# Crystals that contain carbon: calculated volume per atom and transverse speed of sound

The volume per atom and transverse speed of sound shown here for 13 crystals that contain carbon were obtained by calculation, with CHGNet 0.3.0 as the method and the chgnet package as the program.

```
crystal            volume per atom (Å³)  transverse speed of sound (km/s)
CO2 (P4_12_12)                      7.8                              5.57
TiC (rock salt)                    10.2                              4.59
SiC (zinc blende)                  10.5                              3.74
GeC (rock salt)                    10.3                              3.67
Si3GeC4 (P-43m)                    10.8                              3.55
CaCoCO2 (P4/mmm)                   10.6                              3.33
GeSiC2 (P-4m2)                     11.3                              3.25
Hf2CN (P4/mmm)                     12.1                              2.40
Hf4CN3 (Pm-3m)                     11.9                              2.21
GeC (zinc blende)                  12.2                              2.10
WC (WC type)                       10.6                              2.03
K4HfCO6 (Imm2)                     18.3                              1.87
Y2C (R-3m)                         23.7                              1.52
```

The transverse speed of sound and the volume per atom tend to run against each other. Where the transverse speed of sound is higher, the volume per atom is mostly smaller. One exception is Hf2CN compared with WC. Although the transverse speed of sound of Hf2CN is higher, at 2.40 km/s against 2.03 km/s, its volume per atom of 12.1 Å³ is larger than the 10.6 Å³ of WC. Of all the crystals listed, CO2 has the highest transverse speed of sound (5.57 km/s) and Y2C the lowest (1.52 km/s).